Calculations with PBE in VASP gave the maximum atomic spin moment, gap between filled and empty levels and substitution energy shown here. The set covers 6 point defects in crystals that contain silicon.

| crystal | crystal structure | defect | max. spin moment of an atom (μB) | gap between filled and empty levels (eV) | substitution energy (eV) |
|---|---|---|---|---|---|
| Si3N4 | I-43d | Al-doped, cell of 28 atoms | 0.065 | 0.000 | 0.9 |
| Si5GeN8 | I-4 | B-doped, cell of 56 atoms | 0.065 | 0.000 | 2.9 |
| Si3Ge2SnN8 | C2 | Ga-doped, cell of 28 atoms | 0.166 | 0.000 | 3.0 |
| Sc2Si2O7 | C2/m | Sn-doped, cell of 55 atoms | 0.371 | 0.308 | 6.5 |
| TiSiO4 | P2 | Sb-doped, cell of 36 atoms | 0.230 | 0.553 | 6.6 |
| SiO2 | C2 | Ag-doped, cell of 24 atoms | 0.305 | 0.429 | 11.6 |

Among the 3 crystals that contain oxygen, the mean gap between filled and empty levels is 0.430 eV. Among the others it is 0.000 eV. A larger gap between filled and empty levels usually goes with a higher substitution energy in this table. Not all pairs follow the trend. Sb-doped TiSiO4 has a larger gap between filled and empty levels than Ag-doped SiO2 (0.553 eV vs. 0.429 eV). Its substitution energy is lower, though: 6.6 eV vs. 11.6 eV. Each defect is neutral. Its energy counts atoms as exchanged with the pure elements.